### Calculated density, effective electron mass, mean nearest-neighbour distance and effective hole mass for crystals of two elements

For 15 crystals of two elements, the table reports the density, effective electron mass, mean nearest-neighbour distance and effective hole mass, computed at the r2SCAN+D3(BJ) level in GPAW 26.7.0.

| crystal | structure | density (g/cm³) | electron mass (mₑ) | mean nearest-neighbour distance (Å) | hole mass (mₑ) |
|---|---|---|---|---|---|
| HgO | P3_221 | 11.2 | 2.001 | 2.0593 | 1.55 |
| AgBr | rock salt | 6.6 | 0.217 | 2.8728 | 0.56 |
| HgI2 | P4_2/nmc | 6.1 | 0.218 | 2.8360 | 0.52 |
| PbI2 | CdI2 type | 5.9 | 0.350 | 3.2411 | 0.99 |
| AgCl | rock salt | 5.7 | 0.285 | 2.7515 | 0.69 |
| InSe | R3m | 5.5 | 0.116 | 2.6402 | 0.22 |
| PI3 | P6_3 | 4.2 | 1.407 | 2.4847 | 1.87 |
| MgO | rock salt | 3.6 | 0.375 | 2.0957 | 0.90 |
| Li2Te | antifluorite | 3.5 | 0.348 | 2.7985 | 0.49 |
| KI | rock salt | 3.2 | 0.336 | 3.5052 | 1.05 |
| Li2Se | antifluorite | 2.9 | 0.369 | 2.5751 | 0.60 |
| MgCl2 | CdI2 type | 2.4 | 0.377 | 2.4962 | 1.25 |
| MgCl2 | R-3m | 2.4 | 0.378 | 2.4964 | 1.25 |
| Li2O | antifluorite | 2.1 | 0.515 | 1.9842 | 1.38 |
| Li2S | antifluorite | 1.7 | 0.394 | 2.4499 | 0.74 |

HgO shows the largest effective electron mass in the set, 2.001 mₑ, while InSe shows the smallest, 0.116 mₑ. Across the table, the effective electron mass mostly rises with the effective hole mass, though not in every case.

The tendency does not hold for KI and Li2Se. Although the effective hole mass of KI is larger (1.05 mₑ compared with 0.60 mₑ), its effective electron mass, 0.336 mₑ, is smaller than that of Li2Se, 0.369 mₑ. A second departure from the tendency appears in the comparison of AgBr with Li2Te. Here AgBr has the larger effective hole mass (0.56 mₑ versus 0.49 mₑ), whereas its effective electron mass, 0.217 mₑ, is smaller than the 0.348 mₑ computed for Li2Te. For the 3 crystals that contain oxygen, the effective electron mass averages 0.964 mₑ. The other crystals average 0.400 mₑ.